The table lists the maximum zone-centre phonon frequency without LO shift, elastic constant C33, elastic constant C44 and shear modulus of 12 crystals that contain tellurium, calculated with SevenNet-l3i5 in SevenNet 0.13.0.

```
crystal,"max. phonon at Γ, no LO shift (cm⁻¹)",C33 (GPa),C44 (GPa),shear modulus (GPa)
ScAlCdTe4 (I-4),299.16,31.1,13.5,10.71
Mn4Hg2TeSe5 (P3m1),183.89,49.0,10.4,9.36
Ba2CoNiTe4 (P4mm),154.75,50.4,7.8,12.77
AlInCu2Te4 (I-4),279.52,60.3,26.8,19.15
Re3MoTe4S4 (R3m),410.75,62.7,14.5,15.26
Sn5Te2S3 (R-3m),209.01,63.9,25.5,17.34
CdGe2Te3 (P-3m1),152.67,71.0,16.1,18.78
Mn2Cd2Te3Se (P3m1),164.97,73.0,6.9,10.38
Zn3Te2Se (P6_3mc),195.38,89.4,17.4,19.59
Zn3TeSeS (P3m1),295.29,102.1,16.4,18.23
Zn4TeSeS2 (P3m1),302.16,104.3,15.2,18.34
AlGaTeO6 (P-42_1m),757.06,404.0,111.7,107.63
```

In general, a higher elastic constant C44 went together with a higher shear modulus, although not in every case. Against this tendency, the elastic constant C44 of Sn5Te2S3 (25.5 GPa) exceeded that of CdGe2Te3 (16.1 GPa), while the shear modulus of Sn5Te2S3, at 17.34 GPa, was lower than that of CdGe2Te3, at 18.78 GPa. The 3 crystals that contain aluminium had a mean elastic constant C44 of 50.7 GPa, compared with 14.5 GPa for the others. The calculations placed AlGaTeO6 at the top of the range in elastic constant C44, with 111.7 GPa, and Mn2Cd2Te3Se at the bottom, with 6.9 GPa.